Calculated elastic constant C44 and estimated Vickers hardness for crystals of space group P3m1 that contain antimony

The table lists 7 crystals of space group P3m1 that contain antimony with their elastic constant C44 and estimated Vickers hardness, calculated with PBEsol in the unnamed code.

| crystal | C44 (GPa) | estimated Vickers hardness (GPa) |
|---|---|---|
| GaInSb2 | 19.5 | 4 |
| In6SbP5 | 23.0 | 4 |
| Al2Ga4Sb3P3 | 28.3 | 5 |
| AlGaSbP | 28.7 | 6 |
| Ga4SbAs2P | 31.7 | 6 |
| AlB2SbP2 | 64.3 | 11 |
| GaB2SbP2 | 73.1 | 12 |

Crystals with a higher estimated Vickers hardness mostly have a higher elastic constant C44 as well. The elastic constant C44 ranges from 19.5 GPa for GaInSb2 to 73.1 GPa for GaB2SbP2.